Crystals of four elements compared by minimum direct gap and effective electron mass

Calculated values only: minimum direct gap and effective electron mass of 12 crystals of four elements, obtained with SIESTA at the LDA level. All calculations start from structures relaxed with PBE. Mean atomic mass follows from the chemical formula alone and is given for comparison.

| crystal | mean atomic mass (u) | minimum direct gap (eV) | electron mass (mₑ) |
|---|---|---|---|
| Na4VAlO6 (F222) | 22 | 1.582 | 3.182 |
| BaCaCl2F2 (R-3m) | 48 | 3.032 | 0.900 |
| ZrTiPb2O6 (P4/mmm) | 65 | 1.641 | 0.740 |
| Na2TaNbO6 (R3) | 42 | 2.541 | 0.691 |
| BaSrTi2O6 (Amm2) | 42 | 2.131 | 0.601 |
| Ba2CaTi3O9 (P4/mmm) | 40 | 1.952 | 0.562 |
| Ba2SrZr3O9 (Cmmm) | 52 | 3.299 | 0.481 |
| SrCaHf2O6 (P4/mmm) | 58 | 3.576 | 0.473 |
| Sr2ZrGeO6 (Fm-3m) | 44 | 3.909 | 0.427 |
| ZnCdSn2O4 (Imm2) | 60 | 1.322 | 0.306 |
| HfGe2SnO8 (I-4m2) | 48 | 1.785 | 0.276 |
| ZrSiGe2O6 (P4/mmm) | 36 | 1.230 | 0.226 |

Between ZrSiGe2O6 (0.226 mₑ) and Na4VAlO6 (3.182 mₑ) lies the whole spread of effective electron mass in this table. Within this set, the effective electron mass cannot be read off from the minimum direct gap.